### Data set: crystals of three elements and their formation energy, density, mean nearest-neighbour distance and band gap

This exercise uses calculated data for 21 crystals of three elements. The table gives formation energy, density, mean nearest-neighbour distance and band gap, obtained with rev-vdW-DF2 in VASP.

| crystal | formation energy (eV/atom) | density (g/cm³) | mean nearest-neighbour distance (Å) | band gap (eV) |
|---|---|---|---|---|
| AlBAs2 (Pmma) | 0.38 | 3.609 | 2.0684 | 0.000 |
| Cu2AgPt (I4/mmm) | −0.05 | 12.776 | 2.6484 | 0.000 |
| VCrTe4 (P2/m) | −0.21 | 6.728 | 2.6910 | 0.000 |
| Ge4Se3S (Pmc2_1) | −0.28 | 5.085 | 2.5418 | 0.749 |
| Bi4Te3Se3 (C2/m) | −0.29 | 7.478 | 2.9768 | 0.000 |
| ZnPbSe2 (P-6m2) | −0.37 | 5.743 | 2.5960 | 0.152 |
| PtSnSe4 (P2_1/m) | −0.37 | 7.337 | 2.5942 | 0.175 |
| Zn2GeS3 (P3m1) | −0.60 | 3.732 | 2.3763 | 0.926 |
| Sc2Ge2Te5 (R3m) | −0.70 | 5.592 | 2.8425 | 0.000 |
| PdSeO3 (P2_1/m) | −0.72 | 5.140 | 1.8100 | 1.015 |
| GaAlN2 (P3m1) | −0.83 | 4.908 | 1.9117 | 2.238 |
| MgZnI4 (P2/m) | −1.08 | 4.998 | 2.8805 | 1.882 |
| CdPb2Br6 (P3m1) | −1.11 | 5.630 | 2.9743 | 2.191 |
| ZnPbO2 (R-3m) | −1.17 | 7.848 | 2.1596 | 0.000 |
| ZnGeO2 (Cm) | −1.28 | 5.290 | 1.9237 | 2.143 |
| GeSnO2 (Pnma) | −1.34 | 5.601 | 1.9950 | 1.974 |
| ZrTiS4 (P3m1) | −1.56 | 3.525 | 2.4981 | 0.306 |
| HfCdCl6 (R-3m) | −1.62 | 3.014 | 2.4870 | 3.712 |
| BaSn3O4 (Cm) | −1.66 | 6.262 | 2.1860 | 0.818 |
| BaPbO2 (Pmc2_1) | −2.06 | 7.859 | 2.4385 | 1.616 |
| SnPbF4 (P4/nmm) | −2.41 | 6.864 | 2.2995 | 3.397 |

We now average the band gap over two groups. For the 3 crystals that contain tellurium, the mean is 0.000 eV. For all others it is 1.294 eV. A tendency appears when we sort by the formation energy. As the formation energy becomes higher, the band gap mostly becomes smaller. An example against the trend is GaAlN2 compared with BaSn3O4. With −0.83 eV/atom against −1.66 eV/atom, GaAlN2 has the higher formation energy. Its band gap, however, is larger: 2.238 eV against 0.818 eV. We find the same kind of exception for Ge4Se3S and ZnPbO2. Here Ge4Se3S has the higher formation energy, −0.28 eV/atom compared with −1.17 eV/atom. Its band gap should then follow the tendency. Instead, the band gap of Ge4Se3S is larger, at 0.749 eV compared with 0.000 eV for ZnPbO2.